This exercise uses calculated data for 7 crystals that contain sulfur. The table gives minimum direct gaps, obtained with PBE in GPAW. The crystal structures were relaxed beforehand with PBEsol. Note on the mass column: it comes from the formula alone, not from the calculations.

| crystal | structure | mean atomic mass (u) | minimum direct gap (eV) |
|---|---|---|---|
| HfSnS4 | P2_1 | 71 | 0.895 |
| Ge3TeSeS | P3m1 | 76 | 0.392 |
| Zn2TeS | P-4m2 | 73 | 1.041 |
| KYS2 | R-3m | 48 | 2.991 |
| Pb6Te3Se2S | C2/m | 151 | 0.458 |
| HgPbTeS | R3m | 142 | 0.480 |
| LiLaW2S8 | I-4 | 64 | 0.908 |

The mean atomic mass and the minimum direct gap are roughly opposed here. A higher mean atomic mass generally comes with a smaller minimum direct gap. An exception to the trend: Zn2TeS has a higher mean atomic mass than HfSnS4 (73 u against 71 u), but a larger minimum direct gap (1.041 eV against 0.895 eV). Look at the column for the minimum direct gap. Its largest entry, 2.991 eV, is that of KYS2. Its smallest entry, 0.392 eV, is that of Ge3TeSeS. We now average the minimum direct gap over two groups. For the 4 crystals that contain tellurium, the mean is 0.593 eV. For all others it is 1.598 eV. Calculations of this kind do not tell us whether all of these crystals can be made. Some of them exist only on paper.